What follows is a table of 16 films with (11-20) faces with their band gap and ionisation energy, each value calculated with HSE06@PBE in GPAW 26.7.0. The crystal structures themselves had been relaxed beforehand with PBEsol.

| crystal | crystal structure | film | band gap (eV) | ionisation energy (eV) |
|---|---|---|---|---|
| GaInO3(11-20) | R3c | 10.5 Å | 3.0 | 8.3 |
| Al2O3(11-20) | R-3c | 4.8 Å | 4.7 | 8.0 |
| MgCdS2(11-20) | P3m1 | 4.1 Å | 3.9 | 7.2 |
| CdZnS2(11-20) | P3m1 | 7.9 Å | 3.2 | 6.9 |
| SrPbF4(11-20) | R-3m | 6.2 Å | 5.8 | 6.9 |
| AlGaInN3(11-20) | P3m1 | 9.8 Å | 2.1 | 6.1 |
| Zn2PI(11-20) | P3m1 | 6.1 Å | 2.9 | 6.1 |
| AlBN2(11-20) | P3m1 | 5.7 Å | 3.6 | 6.0 |
| AlIn3P4(11-20) | P3m1 | 8.1 Å | 2.4 | 5.9 |
| Ga2InP3(11-20) | P3m1 | 7.9 Å | 1.9 | 5.8 |
| MgZnHgTe3(11-20) | P3m1 | 6.7 Å | 2.3 | 5.7 |
| In3AsP2(11-20) | P3m1 | 6.3 Å | 1.1 | 5.5 |
| MgCd2AsP(11-20) | P3m1 | 6.3 Å | 0.5 | 5.3 |
| Si2Ge(11-20) | P-3m1 | 7.8 Å, H-capped | 1.8 | 5.0 |
| HfSiC2(11-20) | P3m1 | 8.2 Å | 1.1 | 4.0 |
| BaTlSiH(11-20) | P3m1 | 9.0 Å | 0.8 | 4.0 |

The band gap follows the ionisation energy fairly well, in the sense that crystals whose ionisation energy is higher mostly have a larger band gap too. An example that does not follow the pattern is GaInO3(11-20), whose ionisation energy of 8.3 eV exceeds the 6.9 eV of SrPbF4(11-20), while the band gap of GaInO3(11-20) (3.0 eV) is smaller than that of SrPbF4(11-20) (5.8 eV). No crystal in the table has a band gap above that of SrPbF4(11-20), which is 5.8 eV, or below that of MgCd2AsP(11-20), which is 0.5 eV.